## Crystals of space group R3m that contain phosphorus: band gaps

For 8 crystals of space group R3m that contain phosphorus, the table gives band gaps. Everything in it was computed with WC in SIESTA 5.4.2. Before these calculations, the structures had been relaxed with r2SCAN, which is another method. The mean atomic mass doesn't come out of the calculations at all. It is fixed by the formula.

```
crystal     band gap (eV)  mean atomic mass (u)
AlSiP                1.02                    29
GaSiP                0.94                    43
Al2In2AsP3           0.79                    56
InSiP                0.77                    58
In5Sb2AsP2           0.00                    95
LaLuBiP              0.00                   138
Ga5SbAsP3            0.00                    64
TlSiP                0.00                    88
```

Going down the group in AlSiP 1.02 eV, GaSiP 0.94 eV, InSiP 0.77 eV, TlSiP 0.00 eV, the band gap falls with each step. Going up in mean atomic mass, the band gap mostly goes down: a higher mean atomic mass tends to come with a smaller band gap. For the 4 crystals that contain silicon, the mean band gap is 0.68 eV. For all the others it is 0.20 eV.